## Computed density of states near the Fermi level and maximum atomic spin moment for crystals that contain chromium

Using GPAW at the LDA level, I obtained the density of states near the Fermi level and maximum atomic spin moment for 14 crystals that contain chromium, as tabulated below.

| crystal | DOS within 0.2 eV of the Fermi level (states/eV per atom) | max. spin moment of an atom (μB) |
|---|---|---|
| CrCu5 (Cmmm) | 0.516 | 2.740 |
| CrPt5 (Cmmm) | 1.323 | 2.075 |
| MnCrGa2 (Heusler) | 0.737 | 2.000 |
| CrCoAs (P4/nmm) | 1.043 | 1.735 |
| TaNbCrC3 (I4mm) | 0.521 | 1.521 |
| TiCrCN (P4/mmm) | 0.775 | 1.460 |
| HfTi2CrN4 (P2/m) | 0.431 | 1.341 |
| TaNbCrC3 (P3m1) | 0.571 | 1.289 |
| CrNiAs (P-62m) | 0.931 | 1.271 |
| CrN (rock salt) | 0.844 | 1.258 |
| Cr2AlBi (P2_1) | 1.054 | 0.971 |
| CrNi5 (Cmmm) | 1.413 | 0.642 |
| CrB2 (P6/mmm) | 0.824 | 0.000 |
| HfCrC2 (R-3m) | 0.500 | 0.000 |

I find the highest density of states near the Fermi level for CrNi5 and the lowest for HfTi2CrN4, at 1.413 states/eV per atom and 0.431 states/eV per atom respectively. Sorting the crystals by density of states near the Fermi level reveals no clear pattern in the maximum atomic spin moment. CrCu5 and TaNbCrC3 (I4mm) have nearly the same density of states near the Fermi level (0.516 states/eV per atom and 0.521 states/eV per atom) but clearly different maximum atomic spin moments (2.740 μB and 1.521 μB). Averaged over the 4 crystals that contain carbon, the density of states near the Fermi level is 0.592 states/eV per atom. The remaining crystals average 0.912 states/eV per atom.